## Computed distance to the site's neighbours and change in volume per atom for indium-doped crystals that contain selenium

This table collects calculated distance to the site's neighbours and change in volume per atom for 15 indium-doped crystals that contain selenium, obtained with PBEsol in the unnamed plane-wave code.

<table>
<tr><th>crystal</th><th>crystal structure</th><th>defect</th><th>mean distance to neighbours (Å)</th><th>change in volume (%)</th></tr>
<tr><td>Cu2ZnSnSe4</td><td>I-4</td><td>In-doped, cell of 32 atoms</td><td>2.617</td><td>3.90</td></tr>
<tr><td>ZnCu2GeSe4</td><td>I-42m</td><td>In-doped, cell of 32 atoms</td><td>2.618</td><td>2.45</td></tr>
<tr><td>ZrHfTi2Se8</td><td>Pmm2</td><td>In-doped, cell of 24 atoms</td><td>2.737</td><td>2.36</td></tr>
<tr><td>MgCd2Se3</td><td>Cmc2_1</td><td>In-doped, cell of 24 atoms</td><td>2.689</td><td>2.17</td></tr>
<tr><td>Zn3CdSe4</td><td>P-43m</td><td>In-doped, cell of 32 atoms</td><td>2.633</td><td>1.57</td></tr>
<tr><td>Zn3CdSe2S2</td><td>Cm</td><td>In-doped, +2.4% biaxial strain in the (11-20) plane, cell of 32 atoms</td><td>2.651</td><td>1.48</td></tr>
<tr><td>Mg5ZnSe6</td><td>P4/mmm</td><td>In-doped, cell of 48 atoms</td><td>2.807</td><td>1.30</td></tr>
<tr><td>ZnAlGaSe4</td><td>I-4</td><td>In-doped, cell of 35 atoms</td><td>2.588</td><td>1.03</td></tr>
<tr><td>HgSe</td><td>zinc blende</td><td>In-doped, cell of 32 atoms</td><td>2.630</td><td>0.84</td></tr>
<tr><td>Cd3Hg3Te4Se2</td><td>P3m1</td><td>In-doped, cell of 36 atoms</td><td>2.786</td><td>0.82</td></tr>
<tr><td>Sn3PbSe4</td><td>Pm-3m</td><td>In-doped, cell of 32 atoms</td><td>3.002</td><td>-0.36</td></tr>
<tr><td>Ag2HgSnTe2Se2</td><td>Fmm2</td><td>In-doped, cell of 32 atoms</td><td>2.700</td><td>-0.42</td></tr>
<tr><td>Pb6Te2Se3S</td><td>P3m1</td><td>In-doped, cell of 36 atoms</td><td>2.972</td><td>-0.82</td></tr>
<tr><td>Sn2PbSe2S</td><td>P3m1</td><td>In-doped, cell of 24 atoms</td><td>2.955</td><td>-0.90</td></tr>
<tr><td>PbSe2</td><td>I4/mcm</td><td>In-doped, cell of 24 atoms</td><td>3.107</td><td>-0.92</td></tr>
</table>

The values of change in volume per atom span from 3.90 % for In-doped Cu2ZnSnSe4 down to -0.92 % for In-doped PbSe2. Crystals with a larger distance to the site's neighbours tend to have a smaller change in volume per atom.

In-doped ZrHfTi2Se8 and In-doped ZnAlGaSe4 are one exception to this tendency: In-doped ZrHfTi2Se8 has the larger distance to the site's neighbours (2.737 Å against 2.588 Å), yet its change in volume per atom is larger (2.36 % against 1.03 %). The tendency likewise fails for In-doped MgCd2Se3 and In-doped HgSe. With 2.689 Å, In-doped MgCd2Se3 exceeds In-doped HgSe (2.630 Å) in distance to the site's neighbours, yet the change in volume per atom of In-doped MgCd2Se3 (2.17 %) is larger than that of In-doped HgSe (0.84 %). Crystals that contain lead, 4 in number, have a mean change in volume per atom of -0.75 %, while the rest average 1.59 %. Although In-doped Cu2ZnSnSe4 and In-doped HgSe are close in distance to the site's neighbours (2.617 Å against 2.630 Å), their changes in volume per atom are 3.90 % and 0.84 %.